The following table holds results for 9 cobalt-doped crystals, namely their change in volume per atom and density of states near the Fermi level. These were computed with r2SCAN in the unnamed code.

<table>
<tr><th>crystal</th><th>crystal structure</th><th>defect</th><th>change in volume (%)</th><th>DOS within 0.4 eV of the Fermi level (states/eV per atom)</th></tr>
<tr><td>Fe2O3</td><td>R-3c</td><td>Co-doped, cell of 40 atoms</td><td>8.904</td><td>0.25</td></tr>
<tr><td>CuAu</td><td>P4/mmm</td><td>Co-doped, cell of 32 atoms</td><td>0.136</td><td>0.30</td></tr>
<tr><td>FeGe2</td><td>I4/mcm</td><td>Co-doped, cell of 24 atoms</td><td>-0.192</td><td>0.43</td></tr>
<tr><td>AlFe3</td><td>Fm-3m</td><td>Co-doped, cell of 32 atoms</td><td>-0.196</td><td>0.75</td></tr>
<tr><td>Al4Ni3Rh</td><td>P4/mmm</td><td>Co-doped, cell of 32 atoms</td><td>-0.219</td><td>0.47</td></tr>
<tr><td>ThAlRh</td><td>P-62m</td><td>Co-doped, cell of 27 atoms</td><td>-0.790</td><td>0.61</td></tr>
<tr><td>ZrV2</td><td>cubic Laves</td><td>Co-doped, cell of 24 atoms</td><td>-0.848</td><td>1.45</td></tr>
<tr><td>ThOs2Si2</td><td>I4/mmm</td><td>Co-doped, cell of 25 atoms</td><td>-0.982</td><td>0.43</td></tr>
<tr><td>Ti</td><td>hcp</td><td>Co-doped, cell of 36 atoms</td><td>-1.520</td><td>1.20</td></tr>
</table>

Looking at the change in volume per atom column, Co-doped Fe2O3 comes out on top with 8.904 % and Co-doped Ti at the bottom with -1.520 %. As a general tendency, the change in volume per atom and the density of states near the Fermi level move in opposite directions: crystals whose change in volume per atom is larger usually have a lower density of states near the Fermi level. This does not hold for Co-doped AlFe3 and Co-doped ThOs2Si2. Although Co-doped AlFe3 has the larger change in volume per atom of the two (-0.196 % against -0.982 %), its density of states near the Fermi level is higher, at 0.75 states/eV per atom against 0.43 states/eV per atom. The 3 crystals that contain iron have a mean change in volume per atom of 2.839 %, against -0.704 % for the rest.